The band gaps of 7 crystals that contain gallium were computed in Quantum ESPRESSO at the PBEsol level and are listed here. The crystal structures were relaxed beforehand with PBE. No calculation enters the mean atomic mass, which the formula alone fixes.

\begin{tabular}{lrrr}
\hline
crystal & structure & band gap (eV) & mean atomic mass (u) \\
\hline
Ga2In2SbP3 & Pm & 0.00 & 73.0 \\
Al2GaInO6 & Cm & 2.56 & 33.5 \\
GaNi2As & Pmn2\_1 & 0.00 & 65.5 \\
YSc2GaN4 & R3m & 0.49 & 38.1 \\
GaIn3O6 & R3 & 1.07 & 51.0 \\
AlGaIn2N4 & Pm & 0.56 & 47.8 \\
ScAl2GaN4 & P4mm & 0.72 & 28.1 \\
\hline
\end{tabular}

In most pairs, the crystal with the larger band gap has the lower mean atomic mass. The tendency fails for GaIn3O6 and YSc2GaN4. Although GaIn3O6 has the larger band gap, 1.07 eV against 0.49 eV, its mean atomic mass of 51.0 u is higher than the 38.1 u of YSc2GaN4. Split by whether they contain aluminium, the crystals differ in mean band gap: 1.28 eV for those 3, 0.39 eV for the others.

With PBEsol, calculated band gaps tend to be smaller than measured.